# Crystals of space group R-3m that contain oxygen compared by density and mean nearest-neighbour distance

For 13 crystals of space group R-3m that contain oxygen, the following table gives the density and mean nearest-neighbour distance as calculated with PET-MAD-S 1.6 in UPET. We did not calculate the mean atomic mass. It is simply worked out from the chemical formula.

```
crystal     mean atomic mass (u)  density (g/cm³)  mean nearest-neighbour distance (Å)
RbTlO2                     80.46             7.93                                 2.46
LaCuO2                     58.61             5.43                                 1.96
LaOF                       57.97             6.05                                 2.46
NaLuO2                     57.49             7.37                                 2.30
Sr2SO                      55.82             4.23                                 2.74
Zn2Cd3O5                   54.80             7.82                                 2.23
CuRhO2                     49.61             7.04                                 1.88
KRhO2                      43.50             5.77                                 2.22
Li2Co3BiO8                 37.69             6.20                                 1.93
Li2TaCo3O8                 35.69             6.16                                 1.91
LiRhO2                     35.46             6.32                                 2.08
LiMoO2                     33.72             6.28                                 2.07
LiVO2                      22.47             4.53                                 2.01
```

We looked for a connection between the density and the mean atomic mass in these data, but there is no clear one. Looking down the density column, the largest value belongs to RbTlO2 (7.93 g/cm³) and the smallest to Sr2SO (4.23 g/cm³).